### Calculated volume per atom, band gap and density of crystals of space group P2/m

The volume per atom, band gap and density shown below were not measured but calculated, with r2SCAN+D3(BJ) in the unnamed plane-wave code, for 7 crystals of space group P2/m. The values of mean atomic mass are not outcomes of the calculations but follow from the formula of each crystal.

| crystal | volume per atom (Å³) | band gap (eV) | mean atomic mass (u) | density (g/cm³) |
|---|---|---|---|---|
| HfSnS4 | 22.881 | 0.3 | 71 | 5.15 |
| HfTiSe2S2 | 22.151 | 0.3 | 75 | 5.60 |
| NbSnS4 | 21.813 | 0.0 | 57 | 4.31 |
| Ga4Se3S3 | 20.657 | 0.0 | 61 | 4.92 |
| TaNbS4 | 19.393 | 0.0 | 67 | 5.74 |
| TiNb2Re | 16.325 | 0.0 | 105 | 10.68 |
| Sc4S3O3 | 15.489 | 0.4 | 32 | 3.47 |

Of all the crystals listed, TiNb2Re has the highest density (10.68 g/cm³) and Sc4S3O3 the lowest (3.47 g/cm³). As a rule of thumb for this table, a higher density mostly comes with a higher mean atomic mass, even if not every pair of crystals follows it. An exception can be found in TaNbS4 and HfSnS4. With 5.74 g/cm³, TaNbS4 has a higher density than HfSnS4 with 5.15 g/cm³, yet its mean atomic mass (67 u) is lower than the mean atomic mass of HfSnS4 (71 u). The atoms of HfSnS4 weigh more than those of TaNbS4, yet HfSnS4 is less dense. The explanation lies in the space they occupy: each atom of HfSnS4 has 22.881 Å³, while in TaNbS4 it has 19.393 Å³. Since density is mean atomic mass over volume per atom, the extra room outweighs the extra mass. Averaged over the 3 crystals that contain niobium, the density is 6.91 g/cm³. For all the other crystals, the average is 4.79 g/cm³.